Crystals of space group R-3: mean nearest-neighbour distance, lattice parameter c and density of states near the Fermi level

Each row is one of 13 crystals of space group R-3. The columns hold mean nearest-neighbour distance, lattice parameter c and density of states near the Fermi level. The values come from rev-vdW-DF2 calculations run in VASP 6.6.1.

```
crystal   mean nearest-neighbour distance (Å)   c (Å)  DOS within 0.2 eV of the Fermi level (states/eV per atom)
MoSn2Te6                               2.7957  17.147                                                       0.63
TiSn2Se6                               2.6280  17.458                                                       0.47
MoSn2Se6                               2.5989  16.697                                                       0.45
TiNb2Se6                               2.5741  18.503                                                       0.56
FeBr3                                  2.5466  18.331                                                       0.75
TiW2Se6                                2.5433  18.912                                                       0.42
NiPTe3                                 2.5198  17.387                                                       0.71
FePTe3                                 2.4753  17.309                                                       0.58
AlPSe3                                 2.4201  19.023                                                       0.55
TiCl3                                  2.4126  17.465                                                       0.68
MnPSe3                                 2.3261  19.639                                                       0.42
NiPSe3                                 2.2954  19.148                                                       0.72
ReCl6                                  2.2937  16.239                                                       0.63
```

In this table, mean nearest-neighbour distance and density of states near the Fermi level show no clear relation. Compare FeBr3 with TiW2Se6. Their mean nearest-neighbour distances nearly match, at 2.5466 Å and 2.5433 Å. Their densities of states near the Fermi level do not, at 0.75 states/eV per atom and 0.42 states/eV per atom.